**Results for crystals that contain sulfur: band gap, longitudinal speed of sound, bulk modulus and Poisson's ratio**

The following 13 crystals that contain sulfur were calculated with PBEsol in the unnamed plane-wave code. The table gives their band gap, longitudinal speed of sound, bulk modulus and Poisson's ratio.

```
crystal             band gap (eV)  longitudinal speed of sound (km/s)  bulk modulus (GPa)  Poisson's ratio
CdCuAgSiS4 (I-4)              0.9                               4.890                77.4            0.360
ZnIn2S4 (spinel)              1.3                               4.982                77.1            0.325
Cd2SnS3 (P-3m1)               0.0                               4.487                75.6            0.320
ZrS2 (P2_1/c)                 0.5                               5.297                70.0            0.267
CaSnS2 (Cmmm)                 0.0                               5.137                61.4            0.272
MgHg2S3 (Imm2)                0.5                               3.688                59.0            0.373
CdHg2Se2S (Cmc2_1)            0.0                               3.219                54.1            0.376
Zn2Cd4Te3S3 (C2)              0.6                               3.777                52.9            0.344
MgZn5Te5S (P3m1)              0.6                               3.828                49.4            0.322
Cu2PS4 (I-42m)                0.0                               4.339                46.9            0.343
Ca2Mg4Te3S3 (C2/m)            1.4                               4.532                43.2            0.242
Nb2S5 (C2/m)                  0.0                               4.139                31.2            0.320
NaH3SO5 (Cc)                  5.6                               4.460                25.4            0.286
```

- There is an inverse tendency: where the longitudinal speed of sound is higher, the Poisson's ratio is usually lower.
- CdCuAgSiS4 is an exception to this: its longitudinal speed of sound is higher than that of Nb2S5 (4.890 km/s against 4.139 km/s), yet its Poisson's ratio is higher (0.360 against 0.320).
- Across the table, CdHg2Se2S is at the top end of the Poisson's ratio range with 0.376, and Ca2Mg4Te3S3 is at the bottom end with 0.242.
- Of the crystals listed, 4 contain cadmium. Their mean Poisson's ratio is 0.350, while the others average 0.306.